Crystals that contain oxygen: calculated formation energy, maximum atomic spin moment and band gap

The table below contains 11 crystals that contain oxygen, together with their formation energy, maximum atomic spin moment and band gap as calculated in CP2K with PBE.

```
crystal    structure  formation energy (eV/atom)  max. spin moment of an atom (μB)  band gap (eV)
ScTiAl2O6      P-3m1                      -3.045                               1.0          0.000
CrAl3O6           R3                      -2.726                               3.0          2.530
NaYVO4          I4mm                      -2.607                               0.9          0.000
TaVO4           R-3m                      -2.456                               2.2          0.673
Ca2VSbO6      P2_1/c                      -2.228                               1.5          0.000
TiFeO3           R3m                      -1.789                               3.6          0.342
CrFe3O6           R3                      -1.539                               3.9          0.478
CrAsO4           I-4                      -1.257                               3.0          0.000
MnHgPb2O4     P4/mmm                      -1.121                               2.7          0.250
CdNi4HgO8      I-4m2                      -0.745                               0.8          0.000
Ni3TeO6           R3                      -0.715                               1.6          0.318
```

The table shows a tendency for the maximum atomic spin moment to be larger in crystals whose band gap is larger. One exception concerns Ni3TeO6 and CrAsO4. The band gap is larger for Ni3TeO6 (0.318 eV) than for CrAsO4 (0.000 eV), while the maximum atomic spin moment of Ni3TeO6, at 1.6 μB, is smaller than that of CrAsO4, at 3.0 μB.